Here are 21 crystals that contain arsenic with their density and minimum optical phonon frequency. Every value comes from a PBE calculation run in VASP.

```
crystal	density (g/cm³)	min. optical phonon at Γ (cm⁻¹)
Si3As4 (I-43d)	4.2	60.2
AlAuAsBr (R3m)	5.9	-37.5
Ga4As3P (Pmm2)	4.8	72.4
Al2SbAs (P3m1)	3.9	55.8
Al8AsP7 (Pmm2)	2.5	85.4
Li2PbAsN (P4/mmm)	6.3	-30.7
Ga4AsP3 (P-4m2)	4.3	77.2
AlGaInAs3 (Cm)	4.7	61.1
CsBa2AsCl2 (P-6m2)	3.9	24.8
K2Ca2BiAs (P4mm)	3.2	40.0
InBSbAs (P3m1)	5.6	44.1
Al2Ga3SbAs4 (R3m)	4.6	38.7
AlNi2As (Pmn2_1)	6.7	113.0
OsAsP (Pmn2_1)	10.1	135.7
Al4In4Sb3AsP4 (R3m)	4.3	46.6
AlIn4As5 (Cm)	5.0	46.2
Al3Ga3As2N4 (Cm)	4.7	47.5
GaAlAs2 (R3m)	4.3	66.6
Al4AsP3 (P-4m2)	2.7	96.3
Al3Sb2As (I-4m2)	4.0	62.3
Ga7As2P5 (R3m)	4.3	39.8
```

There is no clear trend linking density and minimum optical phonon frequency among these crystals. Of all the crystals here, OsAsP has the highest minimum optical phonon frequency (135.7 cm⁻¹) and AlAuAsBr the lowest (−37.5 cm⁻¹). PBE usually gives volumes slightly larger than measured ones, and therefore densities that are slightly too low. If you spot a negative phonon frequency in the table, read it as an imaginary frequency. Its presence means the structure is not stable as it stands.